Table of formation energy, Poisson's ratio, elastic constant C11 and maximum zone-centre phonon frequency without LO shift for crystals of two elements

The table below lists 9 crystals of two elements with their formation energy, Poisson's ratio, elastic constant C11 and maximum zone-centre phonon frequency without LO shift, all calculated with LDA in SIESTA.

| crystal | formation energy (eV/atom) | Poisson's ratio | C11 (GPa) | max. phonon at Γ, no LO shift (cm⁻¹) |
|---|---|---|---|---|
| PtS2 (CdI2 type) | -0.70 | 0.2084 | 264.4 | 354.16 |
| BN (P6_3/mmc) | -1.71 | 0.2320 | 950.2 | 1423.44 |
| HfS (WC type) | -1.88 | 0.2524 | 268.6 | 333.94 |
| PtTe2 (CdI2 type) | -0.32 | 0.2850 | 156.8 | 172.50 |
| SnSe2 (CdI2 type) | -0.37 | 0.2905 | 108.8 | 239.61 |
| AgMo3 (Cu3Au type) | 0.37 | 0.3314 | 319.9 | 245.12 |
| InN (zinc blende) | -0.32 | 0.3375 | 184.8 | 469.64 |
| Co3N4 (Fd-3m) | -0.22 | 0.3972 | 414.2 | 799.97 |
| GaAu3 (Cu3Au type) | -0.06 | 0.4501 | 174.8 | 162.37 |

The highest formation energy in the table belongs to AgMo3 (0.37 eV/atom), and the lowest to HfS (-1.88 eV/atom). Broadly speaking, the crystals whose formation energy is higher are also the ones whose Poisson's ratio is higher. For PtS2 against HfS it works the other way: the higher formation energy belongs to PtS2 (-0.70 eV/atom against -1.88 eV/atom), but the Poisson's ratio of PtS2 is lower (0.2084 against 0.2524).